The calculated gap between filled and empty levels and maximum atomic spin moment of a set of point defects in crystals that contain chlorine

Using LDA in SIESTA 5.4.2, we calculated the gap between filled and empty levels and maximum atomic spin moment of 7 point defects in crystals that contain chlorine, and the results are collected in the table below. The crystal structures had already been relaxed with PBE+D3(BJ) before these calculations were made.

| crystal | crystal structure | defect | gap between filled and empty levels (eV) | max. spin moment of an atom (μB) |
|---|---|---|---|---|
| HfNCl | Pmmn | Cl vacancy, cell of 23 atoms | 0.00 | 0.3 |
| ZrHfN2Cl2 | R3m | Zr interstitial, cell of 25 atoms | 0.00 | 1.2 |
| HfTiCl8 | P2 | Cl vacancy (site 4 of 4), cell of 29 atoms | 0.03 | 0.6 |
| MgCl2 | CdI2 type | Au-doped, cell of 27 atoms | 0.05 | 0.4 |
| CaMgCl4 | C2/m | Se-doped, cell of 36 atoms | 0.26 | 0.7 |
| Mg3Cl5F | P3m1 | Cl interstitial, cell of 37 atoms | 0.59 | 0.5 |
| HfCl4 | P2/c | Cl vacancy (2-fold site), cell of 29 atoms | 0.62 | 0.4 |

As far as this table goes, the maximum atomic spin moment and the gap between filled and empty levels seem to be unrelated.